# Calculated formation energy and band gap for crystals that contain sulfur

Listed below are formation energy and band gap of 17 crystals that contain sulfur. All values were calculated with PBE using VASP.

```
crystal             formation energy (eV/atom)  band gap (eV)
Zn2SeS (P6_3mc)                        -0.7410          1.352
ZnCd2S3 (Cmc2_1)                       -0.6868          1.343
CdS (NiAs type)                        -0.4581          0.529
MgBe2Pb2S5 (C2/m)                      -0.6749          0.486
Al2GaTe2S2 (Pm)                        -0.4840          0.432
HfSnS4 (Pc)                            -0.7867          0.395
Sn3Pb3TeSe2S3 (Cm)                     -0.4549          0.331
CdPbS2 (I4/mcm)                        -0.4190          0.171
Ti2GaCuS6 (P4/mmm)                     -0.3329          0.000
Ge4TeSeS2 (I-4m2)                      -0.1204          0.000
Bi8Se3S (P3m1)                         -0.1499          0.000
GaPd3BiS2 (R-3m)                       -0.3259          0.000
WCS (C2/m)                              0.2812          0.000
Cd4TeSeS2 (I-4m2)                      -0.3964          0.000
Cr4GaCuS8 (F-43m)                      -0.7009          0.000
CrSnS4 (Cmmm)                          -0.2673          0.000
CdHg3Te3S (Pmm2)                       -0.2092          0.000
```

The formation energy is highest for WCS and lowest for HfSnS4. Formation energy and band gap tend to move in opposite directions in this table. Sn3Pb3TeSe2S3 and Cr4GaCuS8 go against this tendency. The formation energy of Sn3Pb3TeSe2S3 is -0.4549 eV/atom and that of Cr4GaCuS8 is -0.7009 eV/atom, but the band gap of Sn3Pb3TeSe2S3, 0.331 eV, is larger than that of Cr4GaCuS8, 0.000 eV. ZnCd2S3 and HfSnS4 are also an exception: ZnCd2S3 has the higher formation energy (-0.6868 eV/atom against -0.7867 eV/atom), yet its band gap is larger (1.343 eV against 0.395 eV). Calculated band gaps at the PBE level are usually smaller than measurements.